In this example we computed the effective electron mass and density of 8 crystals that contain lanthanum. Every calculation used RPBE and was run in SIESTA.

| crystal | electron mass (mₑ) | density (g/cm³) |
|---|---|---|
| Cs2LaTlCl6 (Fm-3m) | 5.0 | 3.3 |
| LaLuCl2O2 (Imma) | 2.6 | 6.0 |
| LaYSc2O6 (R3) | 1.7 | 4.5 |
| KLaHf2O6 (Amm2) | 0.9 | 7.2 |
| La2InBiO6 (P-6m2) | 0.7 | 6.5 |
| CsLaNF (R3m) | 0.7 | 5.2 |
| LaSc2BiO6 (R32) | 0.5 | 6.4 |
| LaGa2BiO6 (R32) | 0.4 | 7.7 |

The effective electron mass was largest for Cs2LaTlCl6 at 5.0 mₑ and smallest for LaGa2BiO6 at 0.4 mₑ. When we sorted the crystals by density, the effective electron mass mostly went the other way: where the density was higher, the effective electron mass was usually smaller. Not all crystals followed this. Compared with LaSc2BiO6, KLaHf2O6 had a higher density, 7.2 g/cm³ against 6.4 g/cm³, and still a larger effective electron mass, 0.9 mₑ against 0.5 mₑ. The 3 crystals that contain bismuth had a mean effective electron mass of 0.5 mₑ. For the other crystals the mean was 2.2 mₑ. With RPBE, volumes usually come out slightly larger than measured, and densities therefore slightly too low. Calculations like these did not tell us whether all of these crystals can actually be made. Some of them exist only on paper.